Table of band gap, formation energy and transverse speed of sound for crystals that contain indium

The band gap, formation energy and transverse speed of sound in this table come from PBEsol calculations in VASP and cover 6 crystals that contain indium.

```
crystal     structure  band gap (eV)  formation energy (eV/atom)  transverse speed of sound (km/s)
GaIn3Sb3P          Pm            0.0                       -0.07                              2.01
In5Sb3P2          R3m            0.0                       -0.07                              2.04
AlGaInSb3        Imm2            0.2                       -0.08                              2.25
In3AsP2         P-4m2            0.2                       -0.19                              2.45
Sc2InN3          P3m1            1.7                       -1.15                              3.13
Sc2Al2InN5       C2/m            1.7                       -1.24                              5.16
```

Where the transverse speed of sound is higher, the formation energy is usually lower. Transverse speed of sound ranges from 2.01 km/s for GaIn3Sb3P up to 5.16 km/s for Sc2Al2InN5. Mean transverse speed of sound: 2.10 km/s for the 3 crystals that contain antimony, 3.58 km/s for all others.